Calculated values of minimum direct gap and effective electron mass for crystals of three elements

We calculated the minimum direct gap and effective electron mass of 9 crystals of three elements with optB88-vdW as implemented in SIESTA 5.4.2, and the values are collected in the table. The geometries used here were taken from earlier relaxations with r2SCAN+D3(BJ). The mean atomic mass column was determined from the composition alone and did not depend on the calculations.

| crystal | structure | minimum direct gap (eV) | electron mass (mₑ) | mean atomic mass (u) |
|---|---|---|---|---|
| PtSn2S6 | C2/m | 1.51 | 0.45 | 69 |
| HfSeS | P2_1/m | 0.94 | 0.73 | 97 |
| ZnSn5O6 | P4mm | 1.34 | 0.39 | 63 |
| GaInSe2 | P3m1 | 0.52 | 0.10 | 86 |
| MgSn5O6 | P4mm | 1.47 | 0.39 | 59 |
| HfSeS | C2/m | 0.85 | 0.57 | 97 |
| GaInS2 | P6_3mc | 1.03 | 0.16 | 62 |
| In3Se2S | Cm | 0.51 | 0.10 | 89 |
| B2PN | Amm2 | 1.37 | 0.48 | 17 |

The minimum direct gap was largest for PtSn2S6 (1.51 eV) and smallest for In3Se2S (0.51 eV). Crystals with a higher mean atomic mass generally had a smaller minimum direct gap, although the trend was not strict. For PtSn2S6 and GaInS2, the relation was reversed: PtSn2S6 had the higher mean atomic mass (69 u, compared with 62 u), yet its minimum direct gap (1.51 eV) was larger than that of GaInS2 (1.03 eV). An additional deviation was observed between HfSeS (P2_1/m) and GaInSe2. Compared with GaInSe2, HfSeS (P2_1/m) showed a higher mean atomic mass (97 u against 86 u), while its minimum direct gap was larger (0.94 eV against 0.52 eV).